### Calculated minimum direct gaps for crystals of three elements

I ran SCAN calculations in VASP 6.6.1 for 10 crystals of three elements, and the table collects the resulting minimum direct gaps. The geometries were relaxed beforehand, using rev-vdW-DF2. The mean atomic mass is not a result of the calculations. I read it off the formula.

\begin{tabular}{lrr}
\hline
crystal & minimum direct gap (eV) & mean atomic mass (u) \\
\hline
WMoTe4 (Cm) & 1.06 & 132 \\
Tl3As5O9 (P31m) & 3.18 & 67 \\
AlB7N8 (Amm2) & 3.47 & 13 \\
ZnPbS2 (P-6m2) & 0.69 & 84 \\
GePbO2 (Cmc2\_1) & 2.01 & 78 \\
Sn2AsBr (Pmn2\_1) & 0.88 & 98 \\
InB7N8 (Cmm2) & 3.03 & 19 \\
AlBN2 (P-6m2) & 2.77 & 16 \\
SrSn3O4 (Cm) & 1.05 & 63 \\
CdSn3O4 (Cm) & 1.15 & 67 \\
\hline
\end{tabular}

AlB7N8 has the largest minimum direct gap here (3.47 eV), while ZnPbS2 sits at the other end with 0.69 eV. As a rule of thumb, the minimum direct gap and the mean atomic mass pull in opposite directions here: where the minimum direct gap is larger, the mean atomic mass tends to be lower. GePbO2 and SrSn3O4 break the pattern. With 2.01 eV, GePbO2 has the larger minimum direct gap (against 1.05 eV for SrSn3O4), while its mean atomic mass of 78 u is higher than the 63 u of SrSn3O4.